### Band gaps of crystals that contain calcium

I calculated the band gaps of 7 crystals that contain calcium with PBEsol0, using VASP, and collected the results in the table below. Before these calculations, the crystal structures were relaxed with PBE. Unlike the other columns, the mean atomic mass needs no calculation beyond the formula. Not every crystal here is known to be makeable. The calculations do not settle this, and some of the structures exist only on paper.

| crystal | structure | band gap (eV) | mean atomic mass (u) |
|---|---|---|---|
| CaAl2Si2O8 | P-3c1 | 7.1 | 21 |
| CaGa2Si2O8 | P-3c1 | 6.3 | 28 |
| CaIn2Si2O8 | P-3c1 | 5.1 | 35 |
| CaTiO3 | cubic perovskite | 4.0 | 27 |
| CaSc2Si2O8 | P-3c1 | 7.0 | 24 |
| Sr2CaHf2O7 | I4mm | 5.8 | 57 |
| CaTe2 | Pa-3 | 3.2 | 98 |

The band gap ranges from 3.2 eV for CaTe2 up to 7.1 eV for CaAl2Si2O8. On the whole, a higher mean atomic mass goes with a smaller band gap in this table. Compare Sr2CaHf2O7 with CaTiO3. With 57 u against 27 u, Sr2CaHf2O7 has a higher mean atomic mass, yet its band gap of 5.8 eV is larger than the 4.0 eV of CaTiO3. The band gap falls at each step along CaAl2Si2O8 7.1 eV, CaGa2Si2O8 6.3 eV, CaIn2Si2O8 5.1 eV, where one element moves down its group.